The table below holds 15 crystals of two elements. Its columns give the Fermi velocity and volume per atom. The values come from calculations with TPSS in VASP 6.6.1.

\begin{tabular}{lrrr}
\hline
crystal & structure & mean Fermi velocity (×10⁵ m/s) & volume per atom (Å³) \\
\hline
Au3Pb & Fm-3m & 10.50 & 20.1 \\
TaC & rock salt & 9.59 & 11.2 \\
MoH & P4\_2/mmc & 4.89 & 9.5 \\
HfGe & rock salt & 4.96 & 19.4 \\
VMn & CsCl type & 5.53 & 11.6 \\
CdPt & P4/mmm & 10.03 & 17.1 \\
CaGa2 & P6/mmm & 5.82 & 22.7 \\
Co2Pd & P4/mmm & 2.72 & 16.0 \\
AuPt & CsCl type & 4.34 & 16.4 \\
TiNi3 & Cu3Au type & 1.90 & 11.4 \\
Ti2Ni & antifluorite & 1.92 & 16.2 \\
HfTa & P4/mmm & 4.43 & 19.9 \\
InP & WC type & 8.35 & 21.7 \\
ReO3 & ReO3 type & 8.49 & 13.6 \\
NbRu3 & Cu3Au type & 4.86 & 14.6 \\
\hline
\end{tabular}

CaGa2 has the largest volume per atom here, 22.7 Å³. MoH has the smallest, 9.5 Å³. In this table, knowing the Fermi velocity of a crystal tells us little about its volume per atom. The Fermi velocity of MoH is 4.89 ×10⁵ m/s, and that of HfGe is 4.96 ×10⁵ m/s. These are close. The volume per atom is not: 9.5 Å³ for MoH, 19.4 Å³ for HfGe.